Point defects in crystals that contain indium: calculated change in volume per atom, distance to the site's neighbours and density of states near the Fermi level

We calculated the change in volume per atom, distance to the site's neighbours and density of states near the Fermi level of 9 point defects in crystals that contain indium with PBEsol in VASP 6.6.1. The results are collected in the table below.

```
crystal     crystal structure                      defect  change in volume (%)  mean distance to neighbours (Å)  DOS within 0.4 eV of the Fermi level (states/eV per atom)
InCo3BiS2                R-3m  Sn-doped, cell of 28 atoms                -0.982                            2.688                                                        0.6
InAuSb2                  P3m1  Ga-doped, cell of 36 atoms                 0.291                            2.686                                                        0.5
In                     I4/mmm  Mg-doped, cell of 27 atoms                -1.101                            3.277                                                        0.4
InPd5As                P4/mmm  Co-doped, cell of 28 atoms                -0.696                            2.791                                                        0.3
InAu3                    Pmmn                    12.5% Cd                -0.349                            2.929                                                        0.3
Al2InPN2                 P3m1                       25% C                 1.044                            2.073                                                        0.2
Ga2InBi2Sb               P3m1  Si-doped, cell of 24 atoms                 0.470                            2.740                                                        0.2
In2SbAs                   R3m  Hg-doped, cell of 28 atoms                -0.461                            2.712                                                        0.1
InN                 rock salt   S-doped, cell of 32 atoms                 4.379                            2.521                                                        0.1
```

In general, the distance to the site's neighbours is smaller where the change in volume per atom is larger, although there are exceptions. InAu3 with 12.5% Cd and Sn-doped InCo3BiS2 do not follow this tendency. InAu3 with 12.5% Cd has the larger change in volume per atom (-0.349 % against -0.982 %), but its distance to the site's neighbours is larger (2.929 Å against 2.688 Å).